## Calculated density of states near the Fermi level and work function of films with (11-20) faces

We report the density of states near the Fermi level and work function of 11 films with (11-20) faces, calculated at the LDA level with GPAW. Structural relaxation was carried out beforehand at the r2SCAN level.

| crystal | crystal structure | film | DOS within 0.2 eV of the Fermi level (states/eV per atom) | work function (eV) |
|---|---|---|---|---|
| PtRu(11-20) | WC type | 6.9 Å | 1.55 | 5.3 |
| TaB2(11-20) | P6/mmm | 6.2 Å | 0.23 | 5.1 |
| Ag2F(11-20) | CdI2 type | 5.9 Å | 0.18 | 5.1 |
| HfB2(11-20) | P6/mmm | 9.4 Å | 0.48 | 4.6 |
| HfBe2(11-20) | P6/mmm | 7.5 Å | 1.01 | 4.4 |
| HfSe(11-20) | WC type | 3.5 Å | 1.34 | 4.4 |
| ZrTi2(11-20) | P-6m2 | 11.7 Å | 1.55 | 4.4 |
| AlCu(11-20) | WC type | 8.3 Å | 0.36 | 4.3 |
| TaNbC(11-20) | P3m1 | 4.7 Å | 0.88 | 3.8 |
| BaAlSi(11-20) | P-6m2 | 8.6 Å | 0.61 | 3.4 |
| SrZrPI(11-20) | R3m | 4.0 Å | 1.21 | 3.0 |

Within this set, the work function shows no evident dependence on the density of states near the Fermi level.